Crystals of space group I-4m2: density and mean nearest-neighbour distance

For 9 crystals of space group I-4m2, the density and mean nearest-neighbour distance were calculated with PET-OMat-S, using UPET 0.3.1. The results are collected in the table that follows. The column for mean atomic mass stands apart from the others, since it is obtained from the formula alone.

```
crystal	density (g/cm³)	mean atomic mass (u)	mean nearest-neighbour distance (Å)
Ga3Sb2P	5.00	80.61	2.56
Ga3Sb2P5	4.20	60.76	2.48
Si4Ge5Pb	4.74	68.27	2.47
Al2Ga2B3As7	4.63	53.59	2.27
AlSb2As3	4.62	82.54	2.65
ZrTiO4	4.28	33.85	2.00
CaCoPdAs2	6.50	71.05	2.61
Sc2GaInN4	5.92	41.31	2.19
TiVCoSi2	5.03	42.78	2.42
```

Crystals with a larger mean nearest-neighbour distance tend, on the whole, to have a higher mean atomic mass as well. One departure from the rule concerns Ga3Sb2P5 and Si4Ge5Pb. Although Ga3Sb2P5 has the larger mean nearest-neighbour distance (2.48 Å, compared with 2.47 Å), its mean atomic mass of 60.76 u is lower than the 68.27 u of Si4Ge5Pb. The mean nearest-neighbour distance ranges from 2.00 Å for ZrTiO4 to 2.65 Å for AlSb2As3.